We computed formation energy, density and lattice parameter a with PBEsol in VASP for 6 crystals of space group Pm-3 that contain gold, and the table gives the results. The mean atomic mass column is not a result of the calculations but follows from the formula.

| crystal | mean atomic mass (u) | formation energy (eV/atom) | density (g/cm³) | a (Å) |
|---|---|---|---|---|
| Ta6CuAu | 168.28 | 0.028 | 16.6 | 5.128 |
| Ta6AuPd | 173.64 | -0.121 | 16.8 | 5.157 |
| Ti6AuIr | 84.55 | -0.497 | 9.0 | 4.992 |
| Nb6AlAu | 97.67 | -0.165 | 9.5 | 5.156 |
| Ta6AgAu | 173.82 | 0.074 | 16.6 | 5.178 |
| V6FeAu | 69.81 | -0.136 | 8.9 | 4.703 |

At one end of the lattice parameter a range we find Ta6AgAu with 5.178 Å, and at the other end V6FeAu with 4.703 Å. If you compare crystals two at a time, the one with the higher mean atomic mass mostly also has the larger lattice parameter a. Look at Ta6CuAu and Nb6AlAu to see that the rule is not strict: Ta6CuAu has a higher mean atomic mass (168.28 u against 97.67 u), but a smaller lattice parameter a (5.128 Å against 5.156 Å). A mean lattice parameter a of 5.154 Å holds for the 3 crystals that contain tantalum, while the rest average 4.950 Å.